### Crystals that contain vanadium, calculated Fermi velocity, density and mean nearest-neighbour distance

9 crystals that contain vanadium. Columns: Fermi velocity, density and mean nearest-neighbour distance. Values calculated with PBEsol, run in VASP 6.6.1. Mean atomic mass: taken from the formula, not computed.

```
crystal            mean Fermi velocity (×10⁵ m/s)  density (g/cm³)  mean atomic mass (u)  mean nearest-neighbour distance (Å)
HfVCN (P3m1)                                4.377             10.5                  63.9                               2.1270
ZrVC2 (P4/mmm)                              4.079              6.4                  41.5                               2.1897
NbVSiC (R3m)                                3.426              6.0                  46.0                               2.2044
VGaFe2 (Heusler)                            2.173              8.6                  58.1                               2.4442
V2MnFe (P4/mmm)                             2.537              7.8                  53.2                               2.4509
VMnPbAs (P3m1)                              1.841              9.5                  97.0                               2.5230
VAlRe2 (F-43m)                              3.745             13.4                 112.6                               2.6283
VRh3 (Cu3Au type)                           4.849             11.3                  89.9                               2.6555
VCdSb2 (R3m)                                2.756              6.4                 101.7                               2.6917
```

VCdSb2 has the largest mean nearest-neighbour distance in the table, 2.6917 Å. HfVCN has the smallest, 2.1270 Å. In most rows a larger mean nearest-neighbour distance goes with a higher mean atomic mass. Exception: NbVSiC has the larger mean nearest-neighbour distance (2.2044 Å vs 2.1270 Å for HfVCN), but its mean atomic mass is lower (46.0 u vs 63.9 u).